## Summary of mean nearest-neighbour distance, longitudinal speed of sound, shear modulus and Debye temperature for crystals of space group Cmmm

Listed below are 8 crystals of space group Cmmm together with their mean nearest-neighbour distance, longitudinal speed of sound, shear modulus and Debye temperature. These values were obtained from MACE-MPA-0 calculations in MACE 0.3.16.

```
crystal     mean nearest-neighbour distance (Å)  longitudinal speed of sound (km/s)  shear modulus (GPa)  elastic Debye temperature (K)
ZrNb                                     2.9704                                 4.3                21.53                         209.50
Ti2NbN3                                  2.1206                                 8.3               131.90                         700.74
Mg6ZnCdS8                                2.5907                                 6.2                42.03                         447.41
Ba2CaNb3O9                               2.2135                                 6.4                59.03                         440.77
ZnGe3O4                                  2.2823                                 5.9                27.18                         317.58
TaCrO4                                   1.9986                                 6.8               100.29                         549.39
ScPO4                                    1.7673                                 9.7               123.90                         863.74
Hf3WO8                                   2.0931                                 5.7                73.62                         404.40
```

A tendency is apparent: where the shear modulus is higher, the Debye temperature is usually higher as well. One exception is Hf3WO8, compared with Mg6ZnCdS8. Although the shear modulus of Hf3WO8 is higher (73.62 GPa against 42.03 GPa), its Debye temperature (404.40 K) is lower than that of Mg6ZnCdS8 (447.41 K). At 131.90 GPa, the shear modulus of Ti2NbN3 is the highest in this set. That of ZrNb, at 21.53 GPa, is the lowest.